## Crystals of space group I4/mcm: minimum direct gap and lattice parameter a

This table gives calculated values of minimum direct gap and lattice parameter a for 8 crystals of space group I4/mcm. The calculations were done with optB88-vdW in CP2K. The mean atomic mass is included for comparison. It follows from the formula rather than from the calculations.

```
crystal  mean atomic mass (u)  minimum direct gap (eV)  a (Å)
KBrF4                    32.5                    3.025  6.168
SrSnO3                   50.9                    1.616  5.731
InTlTe2                 143.6                    0.694  8.673
InTlSe2                 119.3                    0.688  8.188
KAgF4                    37.2                    1.877  5.827
SrZrO3                   45.4                    3.706  5.812
KAuF4                    52.0                    2.276  6.045
InTlS2                   95.8                    0.908  7.907
```

- The largest lattice parameter a in this table is that of InTlTe2, 8.673 Å, while the smallest is that of SrSnO3, 5.731 Å.
- Broadly speaking, where the mean atomic mass is higher, the lattice parameter a is larger as well.
- Not every pair follows this. The lattice parameter a of SrSnO3 (5.731 Å) is smaller than that of KBrF4 (6.168 Å), even though SrSnO3 has a higher mean atomic mass, 50.9 u against 32.5 u.
- The 3 crystals that contain indium have a mean lattice parameter a of 8.256 Å, while the rest have a mean of 5.917 Å.